Defect formation energy and outward shift of the neighbours across a set of point defects in crystals that contain tin

Using PBE+D3(BJ) in the unnamed plane-wave code, defect formation energy and outward shift of the neighbours were calculated for 9 point defects in crystals that contain tin, and the table gives the results.

```
crystal     crystal structure                                                      defect  defect formation energy (eV)  mean outward shift of neighbours (Å)
TiSn3Se4S4               P3m1                                Ti vacancy, cell of 47 atoms                         4.882                                   0.3
CuSn3O4                  Pmm2                  Sn vacancy (site 2 of 2), cell of 31 atoms                         2.580                                   0.1
SnSeS                   P-3m1                          Se-on-S antisite, cell of 24 atoms                         0.225                                   0.0
SnPbO3                   Cmcm                   O vacancy (site 2 of 2), cell of 29 atoms                         3.725                                   0.0
TaSnSe2S2                  Pm  S-on-Se antisite (next to 2 Sn and 1 Ta), cell of 24 atoms                        -0.385                                   0.0
SnPb2I6                 P-3m1                                Sn vacancy, cell of 35 atoms                         2.458                                  -0.1
Hf3SnSe8                P-3m1                                Hf vacancy, cell of 35 atoms                         7.014                                  -0.1
Sn2TeSeS2                P3m1                  Sn vacancy (site 4 of 4), cell of 35 atoms                         1.137                                  -0.1
Nb3SnS8                  Imm2                  Nb vacancy (site 2 of 2), cell of 23 atoms                         3.449                                  -0.2
```

The defect formation energy is highest for the Hf vacancy in Hf3SnSe8 (7.014 eV) and lowest for the S-on-Se antisite in TaSnSe2S2 (-0.385 eV). Across the table, the defect formation energy and the outward shift of the neighbours vary without a clear connection. The 5 crystals that contain sulfur have a mean defect formation energy of 1.862 eV, the others one of 3.944 eV.

Defect energies are given for neutral defects, with atoms exchanged with the pure elements.